In MACE, with MACE-MPA-0, the volume per atom and maximum zone-centre phonon frequency without LO shift were calculated for 10 crystals of space group R32 that contain oxygen, and the table reports the results.

```
crystal	volume per atom (Å³)	max. phonon at Γ, no LO shift (cm⁻¹)
YTlO3	15.0	525
Ba2Sc3Au3O8	16.2	603
AlBiO3	12.5	610
LaGa2BiO6	12.2	632
SrAl2PbO6	11.1	678
VAlO3	9.6	705
ScAl2BiO6	10.5	732
ZrAl2PbO6	10.9	739
TiAl2PbO6	10.6	769
NdAl2BO6	10.1	877
```

At 16.2 Å³, the volume per atom of Ba2Sc3Au3O8 is the largest in the set. That of VAlO3, 9.6 Å³, is the smallest. Where the maximum zone-centre phonon frequency without LO shift is higher, the volume per atom is usually smaller. The tendency does not hold for TiAl2PbO6 and VAlO3. Of the two, TiAl2PbO6 has the higher maximum zone-centre phonon frequency without LO shift (769 cm⁻¹ against 705 cm⁻¹), while its volume per atom is larger: 10.6 Å³ against 9.6 Å³. With a maximum zone-centre phonon frequency without LO shift of 603 cm⁻¹ for Ba2Sc3Au3O8 and 610 cm⁻¹ for AlBiO3, the two are almost alike in this respect, while their volumes per atom of 16.2 Å³ and 12.5 Å³ differ clearly.